### Crystals that contain germanium, computed extinction coefficient at 589 nm and band gap

Listed here are 10 crystals that contain germanium together with their extinction coefficient at 589 nm and band gap, each calculated with r2SCAN+rVV10 in VASP.

```json
[
  {"crystal": "ZnGeSe (P3m1)", "extinction coefficient at 589 nm": 4.738, "band gap (eV)": 0.000},
  {"crystal": "PdGeS3 (C2/m)", "extinction coefficient at 589 nm": 0.389, "band gap (eV)": 1.315},
  {"crystal": "Mg2ZnGe3O6 (Pm)", "extinction coefficient at 589 nm": 0.272, "band gap (eV)": 1.372},
  {"crystal": "Lu2Ge2O5 (P-3m1)", "extinction coefficient at 589 nm": 0.364, "band gap (eV)": 0.732},
  {"crystal": "GeH4 (P2_12_12_1)", "extinction coefficient at 589 nm": 0.000, "band gap (eV)": 6.345},
  {"crystal": "CdGeSe (P3m1)", "extinction coefficient at 589 nm": 4.882, "band gap (eV)": 0.000},
  {"crystal": "HgGeSe (P3m1)", "extinction coefficient at 589 nm": 2.161, "band gap (eV)": 0.000},
  {"crystal": "PdGeO3 (C2/m)", "extinction coefficient at 589 nm": 0.153, "band gap (eV)": 0.837},
  {"crystal": "Ge3SnO6 (R3)", "extinction coefficient at 589 nm": 0.000, "band gap (eV)": 3.203},
  {"crystal": "Sc2Ge2O5 (P-3m1)", "extinction coefficient at 589 nm": 0.364, "band gap (eV)": 1.093}
]
```

The extinction coefficient at 589 nm is not monotonic in the series ZnGeSe 4.738, CdGeSe 4.882, HgGeSe 2.161, in which one element descends through its group. Crystals with a larger band gap tend to have a lower extinction coefficient at 589 nm.

The tendency does not hold for PdGeS3 and PdGeO3. Although the band gap of PdGeS3 is larger (1.315 eV, compared with 0.837 eV), its extinction coefficient at 589 nm of 0.389 is higher than the 0.153 of PdGeO3. Averaged over the 3 crystals that contain selenium, the extinction coefficient at 589 nm is 3.927. For the others the average is 0.220.